A survey of crystals of space group P4/m: computed volumes per atom

Calculations with VASP 6.6.1 at the PBEsol level supply the volumes per atom of the 9 crystals of space group P4/m assembled in the table. The mean atomic mass requires no calculation, since it is fixed by the formula of each crystal.

| crystal | volume per atom (Å³) | mean atomic mass (u) |
|---|---|---|
| Cs4IClF2 | 35.09 | 91 |
| Li2NbBiSe6 | 25.33 | 79 |
| CrReS6 | 18.96 | 54 |
| HfTi5Ga4 | 16.32 | 70 |
| Ga3Mo2 | 14.94 | 80 |
| Sr4ZrHf3O12 | 13.51 | 58 |
| Al5Rh4Ir | 13.18 | 74 |
| Sr4ZrHf2TiO12 | 13.11 | 52 |
| Sr2ZrTiO6 | 12.83 | 41 |

Sr2ZrTiO6 has the smallest volume per atom in the table, 12.83 Å³, whereas that of Cs4IClF2, 35.09 Å³, is the largest. In most of these crystals a larger volume per atom is matched by a higher mean atomic mass, although this holds as a tendency rather than a rule. One pair that goes against it is CrReS6 and Al5Rh4Ir. Although CrReS6 has the larger volume per atom, 18.96 Å³ compared with 13.18 Å³, its mean atomic mass of 54 u is lower than the 74 u of Al5Rh4Ir. With almost matching volumes per atom of 13.18 Å³ and 13.11 Å³, Al5Rh4Ir and Sr4ZrHf2TiO12 nonetheless differ distinctly in mean atomic mass (74 u versus 52 u). Those 3 crystals in the table that contain zirconium show a mean volume per atom of 13.15 Å³, the rest one of 20.64 Å³.